For 10 crystals of three elements, Debye temperature, density of states near the Fermi level and volume per atom were calculated with LDA, using GPAW. The results are collected below. Mean atomic masses are taken from the formulas, not from the calculations. As LDA usually gives volumes a little below measured values, the densities are expected to be slightly too high.

| crystal | structure | elastic Debye temperature (K) | DOS within 0.2 eV of the Fermi level (states/eV per atom) | mean atomic mass (u) | volume per atom (Å³) |
|---|---|---|---|---|---|
| SiGeSn2 | Pmm2 | 281.9 | 0.1 | 85 | 26.82 |
| LuHgSn | half-Heusler | 56.4 | 0.6 | 165 | 25.02 |
| MgZnSn | half-Heusler | 269.6 | 0.2 | 69 | 20.54 |
| Cu3PSe4 | P-43m | 259.6 | 0.3 | 67 | 19.63 |
| TiAlCu | I4mm | 492.8 | 0.7 | 46 | 13.65 |
| HfZnCu2 | Heusler | 294.0 | 0.3 | 93 | 13.62 |
| NbAlCu2 | Heusler | 340.4 | 0.7 | 62 | 13.40 |
| Ru2SiGe | Heusler | 460.2 | 0.2 | 76 | 12.70 |
| TaBeSi | P6_3/mmc | 520.7 | 0.3 | 73 | 12.35 |
| Fe2CoGe | F-43m | 455.0 | 0.5 | 61 | 10.84 |

The highest Debye temperature belongs to TaBeSi with 520.7 K, the lowest Debye temperature to LuHgSn with 56.4 K. A larger volume per atom tends to come with a lower Debye temperature. SiGeSn2 and Cu3PSe4 go against this. SiGeSn2 has the larger volume per atom (26.82 Å³ against 19.63 Å³), yet its Debye temperature, 281.9 K, is higher than that of Cu3PSe4, 259.6 K. TiAlCu and NbAlCu2 also run against the trend. The volume per atom of TiAlCu is larger (13.65 Å³ against 13.40 Å³), but the Debye temperature of TiAlCu, 492.8 K, is higher than the 340.4 K found for NbAlCu2. The volume per atom hardly separates TiAlCu (13.65 Å³) from HfZnCu2 (13.62 Å³), while the Debye temperature does, with 492.8 K against 294.0 K. The 3 crystals that contain tin have a mean Debye temperature of 202.6 K, the others one of 403.2 K.